### Crystals of four elements: mean nearest-neighbour distance, band gap and density

For 8 crystals of four elements, the table gives the mean nearest-neighbour distance, band gap and density. These are calculated values, obtained with B3LYP in VASP. The mean atomic mass is not a result of the calculations. It follows directly from the formula of each crystal.

| crystal | mean nearest-neighbour distance (Å) | band gap (eV) | density (g/cm³) | mean atomic mass (u) |
|---|---|---|---|---|
| Al4CN2O (I-42m) | 1.91 | 3.673 | 3.123 | 20.49 |
| ScCdPS (R3m) | 2.53 | 3.081 | 3.435 | 55.10 |
| Mg2SiPbP4 (I-4) | 2.39 | 1.909 | 3.500 | 50.97 |
| Al4SeCN2 (I-42m) | 2.01 | 1.995 | 3.529 | 28.37 |
| AlCdPS (R3m) | 2.39 | 3.007 | 3.606 | 50.61 |
| InCdPS (R3m) | 2.57 | 1.645 | 4.503 | 72.57 |
| MgCd2Se2S (P3m1) | 2.78 | 1.347 | 5.459 | 73.19 |
| LiTa2AgO6 (R3) | 2.00 | 4.228 | 7.932 | 57.27 |

On the whole, the mean nearest-neighbour distance is smaller where the band gap is larger, although this is a tendency and not a strict rule. One exception: ScCdPS has a larger band gap than Al4SeCN2 (3.081 eV against 1.995 eV), while its mean nearest-neighbour distance is larger (2.53 Å against 2.01 Å). The mean nearest-neighbour distance is largest for MgCd2Se2S, at 2.78 Å, and smallest for Al4CN2O, at 1.91 Å. Keep in mind that such calculations cannot show whether every one of these crystals can be made, and some are known only on paper.